Computed band gaps in crystals that contain gallium

This table gives calculated values of the band gaps for 10 crystals that contain gallium. The calculations used rSCAN as implemented in GPAW. The geometries come from an earlier relaxation with PBE. Unlike the other columns, the mean atomic mass is not calculated but taken from the formula of each crystal.

\begin{tabular}{lrrr}
\hline
crystal & structure & band gap (eV) & mean atomic mass (u) \\
\hline
GaIn2As3 & Cc & 0.0 & 87 \\
Nb3Ga & Pm-3n & 0.0 & 87 \\
GaInSe2 & I222 & 0.2 & 86 \\
CsGa3 & I-4m2 & 0.2 & 86 \\
Ga5Sb2AsP2 & P1 & 0.8 & 73 \\
GaBSbAs & R3m & 0.9 & 69 \\
GaIn2P3 & I-4m2 & 1.0 & 65 \\
V3Ga & Pm-3n & 0.0 & 56 \\
AlGaIn2N4 & Cm & 1.1 & 48 \\
AlGaIn2O6 & P-6m2 & 2.2 & 42 \\
\hline
\end{tabular}

There is a tendency for the mean atomic mass to be lower where the band gap is larger. One counterexample is Ga5Sb2AsP2, whose band gap of 0.8 eV is larger than that of V3Ga (0.0 eV), although its mean atomic mass, 73 u, is higher than the 56 u of V3Ga. Calculations of this kind do not show whether all of these crystals can be made, and some of them exist only on paper.